For 7 crystals that contain indium we calculated the basal-plane lattice thermal conductivity at 300 K and estimated Vickers hardness with PET-MAD-S 1.6, using UPET, and collected the results in the table below.

| crystal | structure | basal-plane lattice thermal conductivity at 300 K (W/(m K)) | estimated Vickers hardness (GPa) |
|---|---|---|---|
| GaIn5P6 | P3m1 | 41 | 4.9 |
| In7Sb2As4P | R3m | 10 | 3.6 |
| GaIn2SbAs2 | P3m1 | 11 | 3.8 |
| GaIn2P3 | I-4m2 | 44 | 5.6 |
| Al3GaInN5 | R3m | 106 | 15.3 |
| GaInN2 | P3m1 | 85 | 11.2 |
| In7Sb6As | R3m | 11 | 3.2 |

The highest estimated Vickers hardness here is that of Al3GaInN5, 15.3 GPa, and the lowest is that of In7Sb6As, 3.2 GPa. Across the table, a higher basal-plane lattice thermal conductivity at 300 K tends to go with a higher estimated Vickers hardness. In7Sb6As and In7Sb2As4P are an example where the tendency fails: the basal-plane lattice thermal conductivity at 300 K of In7Sb6As is higher (11 W/(m K) against 10 W/(m K)), and still its estimated Vickers hardness, 3.2 GPa, is lower than the 3.6 GPa found for In7Sb2As4P. The 3 crystals that contain antimony have a mean estimated Vickers hardness of 3.5 GPa. The others have a mean of 9.2 GPa.